For 15 crystals of space group P2_1 that contain oxygen, the lattice parameters c were calculated with PBEsol in the unnamed code and collected in the table below. The mean atomic mass was worked out from the formula and was not part of the computed results.

| crystal | mean atomic mass (u) | c (Å) |
|---|---|---|
| HfSiO4 | 45 | 7.9217 |
| CsPH2O4 | 29 | 7.8469 |
| WMoO6 | 47 | 7.6021 |
| HfSi2GeO8 | 36 | 7.5595 |
| Mg2AlInP2O10 | 26 | 7.2012 |
| TiSiO4 | 23 | 5.5886 |
| LaNbO4 | 49 | 5.5184 |
| LaTaO4 | 64 | 5.4649 |
| SiGeN2O | 29 | 5.3868 |
| YNbO4 | 41 | 5.3362 |
| ScTaO4 | 48 | 5.1962 |
| ScNbO4 | 34 | 5.1940 |
| TiNbO4 | 34 | 5.1297 |
| NbAlO4 | 31 | 5.1194 |
| HfVO4 | 49 | 5.0391 |

No clear connection between the lattice parameter c and the mean atomic mass appeared in these data. TiSiO4 and LaNbO4 had nearly the same lattice parameter c (5.5886 Å and 5.5184 Å) but clearly different mean atomic masses (23 u and 49 u). The lattice parameter c ranged from 5.0391 Å for HfVO4 to 7.9217 Å for HfSiO4.